For 8 point defects in crystals that contain scandium, the table gives the density of states near the Fermi level and maximum atomic spin moment as calculated with PBE. The calculations were run in Quantum ESPRESSO 7.5.

| crystal | crystal structure | defect | DOS within 0.4 eV of the Fermi level (states/eV per atom) | max. spin moment of an atom (μB) |
|---|---|---|---|---|
| ScN | rock salt | Sc vacancy, cell of 31 atoms | 0.3 | 0.101 |
| ScV2BrN2 | P-6m2 | Se-doped, cell of 24 atoms | 0.7 | 0.405 |
| ScNi2Si2 | I4/mmm | 25% Co | 0.7 | 0.528 |
| ScVSi2S2 | P4mm | S vacancy (next to 4 Sc and 1 V), cell of 23 atoms | 0.5 | 0.820 |
| ScS | R-3m | 25% Ti, +3% biaxial strain in the (111) plane | 0.7 | 0.923 |
| Sc3V3Tl2C2 | P-4m2 | 12.5% Au | 0.6 | 0.999 |
| ScCo2 | cubic Laves | Sc vacancy, cell of 23 atoms | 1.2 | 1.496 |
| ScFe2 | cubic Laves | Zr-doped, cell of 24 atoms | 0.8 | 1.867 |

Looking at the density of states near the Fermi level column, the Sc vacancy in ScCo2 comes out on top with 1.2 states/eV per atom and the Sc vacancy in ScN at the bottom with 0.3 states/eV per atom. Across most of the table, the crystals with a higher density of states near the Fermi level are also the ones with a larger maximum atomic spin moment. This does not hold for Se-doped ScV2BrN2 and the S vacancy in ScVSi2S2. Although Se-doped ScV2BrN2 has the higher density of states near the Fermi level of the two (0.7 states/eV per atom against 0.5 states/eV per atom), its maximum atomic spin moment is smaller, at 0.405 μB against 0.820 μB.